Table of maximum atomic spin moment and gap between filled and empty levels for point defects in crystals that contain oxygen

The table lists the maximum atomic spin moment and gap between filled and empty levels of 11 point defects in crystals that contain oxygen, calculated with PBE in GPAW 26.7.0. A prior PBEsol relaxation fixes the structures used here.

| crystal | crystal structure | defect | max. spin moment of an atom (μB) | gap between filled and empty levels (eV) |
|---|---|---|---|---|
| SiO2 | P4_12_12 | Si vacancy, cell of 23 atoms | 0.565 | 0.94 |
| Ta3VO10 | Amm2 | 10% N | 0.248 | 0.75 |
| AlGaO3 | P2_1 | 16.7% N | 0.287 | 0.73 |
| Zr2SiGeO8 | P-4m2 | Sb-doped, cell of 24 atoms | 0.181 | 0.67 |
| TiSiO4 | F-43m | Sb-doped, cell of 24 atoms | 0.188 | 0.65 |
| CaH12I2O6 | P321 | Se-doped, cell of 42 atoms | 0.318 | 0.32 |
| PdSeO4 | C2/c | 25% Ag | 0.394 | 0.19 |
| Sc2SnPbO6 | R3 | Mn-doped, cell of 30 atoms | 3.507 | 0.00 |
| InFe3O6 | R3 | Hg-doped, cell of 40 atoms | 3.721 | 0.00 |
| MgZn2O3 | P3m1 | Cu-doped, cell of 36 atoms | 0.574 | 0.00 |
| GaInO3 | R3c | 25% Mo | 2.277 | 0.00 |

A larger maximum atomic spin moment usually goes with a smaller gap between filled and empty levels in this set. The trend fails for the Si vacancy in SiO2 against Sb-doped TiSiO4: the Si vacancy in SiO2 leads in maximum atomic spin moment (0.565 μB against 0.188 μB), but its gap between filled and empty levels is larger (0.94 eV against 0.65 eV).